For 13 crystals of space group P-3m1, the density of states near the Fermi level, density and mean nearest-neighbour distance were calculated with PBE using VASP, and the results are given below.

```
crystal     DOS within 0.2 eV of the Fermi level (states/eV per atom)  density (g/cm³)  mean nearest-neighbour distance (Å)
Hf2TiCN2                                                         0.35            10.88                                 2.23
AuRhSn2                                                          0.47            10.48                                 2.74
TaRu3N4                                                          0.83            10.30                                 2.09
CrAuTe2                                                          0.35             8.75                                 2.85
AuSn2Sb                                                          0.48             8.43                                 2.96
InAuSn2                                                          0.37             8.26                                 2.93
HfTi2CN2                                                         0.34             8.21                                 2.18
HgSn2Te2Se                                                       0.37             7.18                                 3.08
In2Sb3                                                           0.47             6.41                                 3.09
Zn3TeSe2                                                         0.26             6.38                                 2.71
Cu2SiSnO4                                                        0.31             5.33                                 1.95
Co2PdSi6                                                         0.26             5.22                                 2.31
Mg2CdSb2                                                         0.20             4.88                                 2.93
```

The highest density of states near the Fermi level in the table belongs to TaRu3N4 (0.83 states/eV per atom), the lowest to Mg2CdSb2 (0.20 states/eV per atom). The density of states near the Fermi level generally follows the density: a higher density mostly comes with a higher density of states near the Fermi level. Compare Hf2TiCN2 and AuSn2Sb: the density is 10.88 g/cm³ for Hf2TiCN2 and 8.43 g/cm³ for AuSn2Sb, yet the density of states near the Fermi level of Hf2TiCN2, 0.35 states/eV per atom, is lower than that of AuSn2Sb, 0.48 states/eV per atom. The mean density of states near the Fermi level is 0.51 states/eV per atom among the 3 crystals that contain nitrogen and 0.35 states/eV per atom among the others. AuRhSn2 and TaRu3N4 have nearly the same density, 10.48 g/cm³ and 10.30 g/cm³, but clearly different density of states near the Fermi level: 0.47 states/eV per atom against 0.83 states/eV per atom. PBE usually gives volumes slightly larger than measured, and so densities slightly too low.